Calculated here with r2SCAN in VASP: density and refractive index at 193 nm of 12 crystals that contain beryllium, one row per crystal. The column for mean atomic mass is fixed by each formula and was not calculated.

| crystal | structure | density (g/cm³) | mean atomic mass (u) | refractive index at 193 nm |
|---|---|---|---|---|
| ZnBePb2As4 | I-42m | 6.529 | 98.56 | 1.1 |
| ZnBeSn2As4 | I-42m | 5.344 | 76.44 | 1.2 |
| ZnBeSi2As4 | I-42m | 4.443 | 53.78 | 1.6 |
| Zn3Be2TeS4 | R3m | 4.078 | 47.00 | 3.0 |
| Mg3BeGe4P8 | C2 | 3.081 | 38.76 | 1.8 |
| MgBeGe2P4 | I-4 | 3.188 | 37.81 | 1.8 |
| MgBe3Ge4P8 | C2 | 3.290 | 36.85 | 1.7 |
| BeGeP2 | I-42d | 3.413 | 35.90 | 1.7 |
| BeS | P4_2/mnm | 2.253 | 20.54 | 4.0 |
| Be8S7O | Imm2 | 2.323 | 19.53 | 3.6 |
| Be4SO3 | Imma | 2.676 | 14.51 | 2.4 |
| BeO | P4_2/mnm | 2.908 | 12.51 | 1.8 |

Range of refractive index at 193 nm: from 1.1 for ZnBePb2As4 up to 4.0 for BeS. As a rule, though with exceptions, the refractive index at 193 nm is lower in crystals whose density is higher.

An exception is Zn3Be2TeS4 against Mg3BeGe4P8. Its density is higher (4.078 g/cm³ against 3.081 g/cm³), yet its refractive index at 193 nm is higher (3.0 against 1.8). The 4 crystals that contain sulfur have a mean refractive index at 193 nm of 3.2, against 1.6 for the rest.

Calculations of this type leave open whether all these crystals can be made, and a number of them exist only on paper.